For 19 films with (100) faces, the density of states near the Fermi level, work function and surface energy were calculated with PBE using GPAW, and the results are given below.

```
crystal          crystal structure    film  DOS within 0.2 eV of the Fermi level (states/eV per atom)  work function (eV)  surface energy (J/m²)
TiPtSiGe(100)               Pmn2_1   5.5 Å                                                      0.825               4.351                   1.50
Na2Au3(100)                   Immm   4.8 Å                                                      0.543               4.458                   0.61
AlAg(100)                     P2/m  13.5 Å                                                      0.340               4.170                   0.87
Hf3CN2(100)                   C2/m   9.7 Å                                                      0.451               3.394                   3.39
CoNiCuMo(100)                I-4m2   7.2 Å                                                      1.038               4.710                   2.37
Ni2PI(100)                  Pmn2_1   3.5 Å                                                      0.618               4.966                   0.16
PdGe(100)                     Pnma   5.9 Å                                                      0.631               4.614                   1.25
LiYAlSi2(100)                 Imm2   6.0 Å                                                      0.533               3.822                   1.05
Ba4BiSb(100)                  I4mm  10.7 Å                                                      0.657               2.171                   0.32
AlNiCu(100)                   Imm2   6.9 Å                                                      0.579               4.330                   1.84
MgNi2AgGe2(100)             Pmn2_1   8.1 Å                                                      0.534               4.396                   1.06
CaMnBi2(100)                P4/nmm   9.1 Å                                                      0.653               3.648                   0.46
PdSe2(100)                    Pa-3   6.2 Å                                                      0.244               5.114                   0.18
Hf4N3(100)                  I4/mmm   6.8 Å                                                      0.550               2.747                   1.55
Ge2Sn3(100)                 P4/mbm   4.0 Å                                                      0.462               4.452                   0.34
LuNi2Ge2(100)               I4/mmm   4.0 Å                                                      0.613               4.452                   1.29
OsB2(100)                     Pmmn   4.3 Å                                                      0.430               5.035                   2.75
Si3C(100)                     Fmm2   5.1 Å                                                      0.417               4.837                   1.37
TiNiSi(100)                 P4/nmm   7.2 Å                                                      1.063               4.259                   2.39
```

The work function is largest for PdSe2(100) (5.114 eV) and smallest for Ba4BiSb(100) (2.171 eV). Sorting the crystals by density of states near the Fermi level reveals no clear pattern in the work function. At nearly equal density of states near the Fermi level, 0.657 states/eV per atom for Ba4BiSb(100) and 0.653 states/eV per atom for CaMnBi2(100), the two crystals differ clearly in work function, with 2.171 eV and 3.648 eV.